**Computed maximum atomic spin moment and maximum gap near the Fermi level across point defects in crystals that contain nitrogen**

None of the values below were measured. The maximum atomic spin moment and maximum gap near the Fermi level of these 7 point defects in crystals that contain nitrogen were calculated with PBE+D3(BJ) in VASP. The structures themselves come from an earlier relaxation with PBE.

| crystal | crystal structure | defect | max. spin moment of an atom (μB) | max. gap near the Fermi level (eV) |
|---|---|---|---|---|
| AlB5N6 | P31m | B vacancy (site 2 of 2), cell of 35 atoms | 0.5 | 4.14 |
| Si3N4 | P31c | C-doped, cell of 28 atoms | 0.4 | 3.31 |
| Si3Ge3N8 | Cc | Si vacancy (site 1 of 3), cell of 27 atoms | 0.6 | 2.27 |
| Ge2SiN4 | P2_1/m | C-doped, cell of 28 atoms | 0.4 | 1.68 |
| Ge3N4 | I-43d | C-doped, cell of 28 atoms | 0.4 | 0.83 |
| GaN | wurtzite | N interstitial, cell of 37 atoms | 0.3 | 0.71 |
| Ca2NF | R-3m | N vacancy, cell of 27 atoms | 0.1 | 0.61 |

The Si vacancy in Si3Ge3N8 tops the list for maximum atomic spin moment with 0.6 μB, while the N vacancy in Ca2NF comes last with 0.1 μB. By and large, the larger the maximum atomic spin moment, the larger the maximum gap near the Fermi level. Not every pair fits. With a maximum atomic spin moment of 0.6 μB, the Si vacancy in Si3Ge3N8 is ahead of the B vacancy in AlB5N6 at 0.5 μB, but its maximum gap near the Fermi level of 2.27 eV is smaller than the 4.14 eV of the B vacancy in AlB5N6. Split the table in two. The 3 crystals that contain germanium average 0.5 μB in maximum atomic spin moment, the remainder 0.3 μB.